### Band gaps of crystals of space group Cm that contain nitrogen

We ran PBE calculations in Quantum ESPRESSO 7.5 for 8 crystals of space group Cm that contain nitrogen. The table shows the resulting band gaps. The structures used here come from an earlier relaxation with PBEsol, which is another method. The mean atomic mass is taken from the formula. It is not a result of the calculations.

```
crystal      mean atomic mass (u)  band gap (eV)
AlB3PN3                      16.6           0.54
Al2PN                        24.7           0.38
Ga3AlN4                      36.5           2.45
YAl2Ga2InN6                  40.1           1.65
Ga2PN                        46.1           0.00
In2PN                        68.7           0.00
Zr2Hf2NbN5                   70.2           0.00
Ga3In3Sb2N4                  71.1           0.00
```

Crystals with a higher mean atomic mass tend to have a smaller band gap. The trend is not strict. For Ga3AlN4 the mean atomic mass is 36.5 u, for AlB3PN3 it is 16.6 u. So Ga3AlN4 has the higher mean atomic mass. But the band gap of Ga3AlN4 (2.45 eV) is larger than that of AlB3PN3 (0.54 eV). Of the crystals listed, 4 contain aluminium. Their band gap averages 1.26 eV, against 0.00 eV for the others.